What follows is a table of effective electron mass and band gap for 7 crystals that contain boron, computed with LDA in SIESTA 5.4.2. Before these calculations, the structures were relaxed with r2SCAN+rVV10, which is a different method from the one used for the values here. The mean atomic mass is not a result of the calculations. It follows directly from the formula. Keep in mind that LDA tends to give band gaps smaller than the measured values.

```
crystal,electron mass (mₑ),mean atomic mass (u),band gap (eV)
GaBN2 (Aem2),0.67,27.1,2.6
B2O3 (R-3c),0.65,13.9,4.3
Al3B4N7 (Cm),0.59,15.9,2.9
AlBN2 (Pmma),0.58,16.5,2.4
GaBN2 (Pmma),0.55,27.1,2.5
AlBN2 (Aem2),0.53,16.5,2.2
GaBN2 (Amm2),0.52,27.1,2.5
```

Of the crystals in the table, B2O3 has the largest band gap (4.3 eV) and AlBN2 (Aem2) the smallest band gap (2.2 eV). As a rough guide, the crystals whose band gap is larger are mostly also the ones whose effective electron mass is larger. The tendency does not hold for GaBN2 (Amm2) and AlBN2 (Pmma). Although GaBN2 (Amm2) has a larger band gap (2.5 eV against 2.4 eV), its effective electron mass (0.52 mₑ) is smaller than that of AlBN2 (Pmma) (0.58 mₑ).